## Table of density of states near the Fermi level and Fermi velocity for crystals of two elements

Using VASP with TPSS, we computed density of states near the Fermi level and Fermi velocity for 6 crystals of two elements. The values follow. These calculations use structures relaxed with LDA. The mean atomic mass is taken from the formula rather than computed.

| crystal | DOS within 0.2 eV of the Fermi level (states/eV per atom) | mean Fermi velocity (×10⁵ m/s) | mean atomic mass (u) |
|---|---|---|---|
| CoMo3 (Cmmm) | 0.69 | 4.45 | 87 |
| VO2 (fluorite) | 0.60 | 1.55 | 28 |
| GeC (rock salt) | 0.39 | 6.98 | 42 |
| Fe3Co (Cmmm) | 0.86 | 3.39 | 57 |
| TaW3 (Fm-3m) | 0.38 | 7.94 | 183 |
| MnFe3 (C2/m) | 1.63 | 2.92 | 56 |

Broadly, a crystal with a higher mean atomic mass also has a higher Fermi velocity. One case against the tendency is Fe3Co versus GeC: mean atomic mass 57 u against 42 u, but Fermi velocity 3.39 ×10⁵ m/s against 6.98 ×10⁵ m/s, so the Fermi velocity of Fe3Co is lower. The Fermi velocity spans from 1.55 ×10⁵ m/s for VO2 to 7.94 ×10⁵ m/s for TaW3.